**Table of elastic constant C11, elastic constant C12 and formation energy for crystals that contain iodine**

We calculated the elastic constant C11, elastic constant C12 and formation energy of 16 crystals that contain iodine. The method was MACE-MPA-0+D3(BJ). The program was MACE. The results are collected in the table below.

```
crystal          C11 (GPa)  C12 (GPa)  formation energy (eV/atom)
CuSbPI (P3m1)           45       32.6                      -0.084
AgBiAsI (R3m)           59       29.7                      -0.167
Zn2SbI (P3m1)           52       38.0                      -0.174
AgBiSbI (R3m)           42       20.7                      -0.197
Cu2ICl (P4mm)           66       16.9                      -0.358
AgI (wurtzite)          35       27.8                      -0.417
NiIBr (R3m)             68       26.4                      -0.509
Hg2PbI6 (R3m)           18       27.9                      -0.692
BiSbI6 (P312)           20        4.6                      -0.767
Zn2PbI6 (R3m)           36       21.9                      -0.825
Cd2PbI6 (R3m)           32       13.5                      -0.916
K2PtI4 (P4/mmm)         26        3.6                      -1.143
Cs2GeI6 (Fm-3m)         14       11.0                      -1.163
La2GeI2 (R-3m)          54       18.0                      -1.497
Li4I3Cl (P3m1)          30       18.6                      -1.552
BaYbPI (R3m)            68       20.2                      -1.636
```

- The elastic constant C12 is highest for Zn2SbI. Its value is 38.0 GPa. The elastic constant C12 is lowest for K2PtI4. Its value is 3.6 GPa.
- There is a tendency in the table. Crystals with a higher elastic constant C12 generally show a higher formation energy. It holds for most crystals, but not necessarily for all.
- Be careful with this trend. For BaYbPI, the elastic constant C12 is 20.2 GPa and the formation energy is -1.636 eV/atom. For BiSbI6, the elastic constant C12 is 4.6 GPa and the formation energy is -0.767 eV/atom. Here the higher elastic constant C12 comes with a formation energy that is lower.